Here you will find 16 crystals that contain erbium, each with its net spin moment per atom and density of states near the Fermi level as calculated in VASP at the r2SCAN level. Each crystal structure had first been relaxed with PBEsol, and these calculations build on that.

```
crystal,structure,net moment per atom (μB),DOS within 0.2 eV of the Fermi level (states/eV per atom)
ErHfC4,Pmmm,0.46,0.442
ErCoAuB2,I-4m2,0.78,0.469
ErTiC4,Pmmm,0.45,0.496
ErVO4,I-4m2,0.50,0.861
ErNbO4,I-4m2,0.50,0.879
ErAg4Re,F-43m,0.92,0.953
ErAl2Ge2,P-3m1,0.50,0.965
ErScGaAu,F-43m,0.73,1.127
ErYInCd,F-43m,0.76,1.420
ErCoAgB2,I-4m2,0.81,1.437
ErNi4Au,F-43m,0.73,1.560
ErGa3,Cu3Au type,0.68,1.992
ErNiSb,half-Heusler,1.00,2.064
ErCuSn,half-Heusler,0.98,2.360
ErAgSn,half-Heusler,0.96,2.573
ErHgSn,half-Heusler,0.87,2.804
```

Crystals with a larger net spin moment per atom mostly have a higher density of states near the Fermi level as well. ErAg4Re and ErGa3 go against this: ErAg4Re has a net spin moment per atom of 0.92 μB and ErGa3 one of 0.68 μB, but the density of states near the Fermi level is 0.953 states/eV per atom for ErAg4Re and 1.992 states/eV per atom for ErGa3, so that of ErAg4Re is lower. ErCoAuB2 and ErAl2Ge2 are a further exception. ErCoAuB2 has the larger net spin moment per atom (0.78 μB against 0.50 μB), yet its density of states near the Fermi level is lower (0.469 states/eV per atom against 0.965 states/eV per atom). Of all the crystals listed, ErNiSb comes out with the largest net spin moment per atom (1.00 μB), while ErTiC4 has the smallest (0.45 μB). Averaged over the 3 crystals that contain tin, the net spin moment per atom is 0.94 μB. For the rest it is 0.68 μB.